Crystals of space group I-42d that contain nitrogen: calculated formation energy and elastic constant C11

The table below lists the formation energy and elastic constant C11 of 10 crystals of space group I-42d that contain nitrogen, calculated at the PET-MAD-S 1.6 level with UPET.

```
crystal	formation energy (eV/atom)	C11 (GPa)
GeSn2N4	0.0967	138
NaSbN2	0.0552	146
CuSbN2	0.4959	163
TiSn2N4	-0.3775	169
CuAsN2	0.3664	222
Ge2SnN4	-0.0035	249
Zr2SiN4	-1.5791	270
Hf2GeN4	-1.2627	300
AgPN2	-0.2023	301
Hf2SiN4	-1.6346	315
```

Among the crystals in the table, CuSbN2 has the highest formation energy (0.4959 eV/atom), whereas Hf2SiN4 has the lowest (-1.6346 eV/atom). In general, a higher formation energy goes along with a lower elastic constant C11 in this set. This trend does not hold for every pair, however. Of CuSbN2 and GeSn2N4, CuSbN2 has the higher formation energy (0.4959 eV/atom against 0.0967 eV/atom), yet its elastic constant C11 (163 GPa) is higher than that of GeSn2N4 (138 GPa).